Calculated Young's modulus and Debye temperature for crystals of space group Pm

The table lists Young's modulus and Debye temperature for 9 crystals of space group Pm, all calculated at the PET-OMAD-S level with UPET 0.3.1.

```
crystal,Young's modulus (GPa),elastic Debye temperature (K)
In3Ag3SnSb,33.0,141.66
Zn2Pb6Se5S3,49.5,179.56
NaLaAl2As2,49.2,243.09
Al2Ga2Sb3As,74.2,271.26
Al5In3Sb3As2P3,72.5,284.60
Al3GaSbAs2P,86.5,336.94
HfTa3Si4,229.9,376.72
ZrHf2TiSi4,222.9,443.53
Al3GaInB3N8,306.7,808.23
```

The Debye temperature mostly follows the Young's modulus: the higher the one, the higher the other, with some exceptions. Not every pair fits. Zn2Pb6Se5S3 has 49.5 GPa for the Young's modulus and NaLaAl2As2 has 49.2 GPa, but the Debye temperature of Zn2Pb6Se5S3 (179.56 K) is lower than that of NaLaAl2As2 (243.09 K).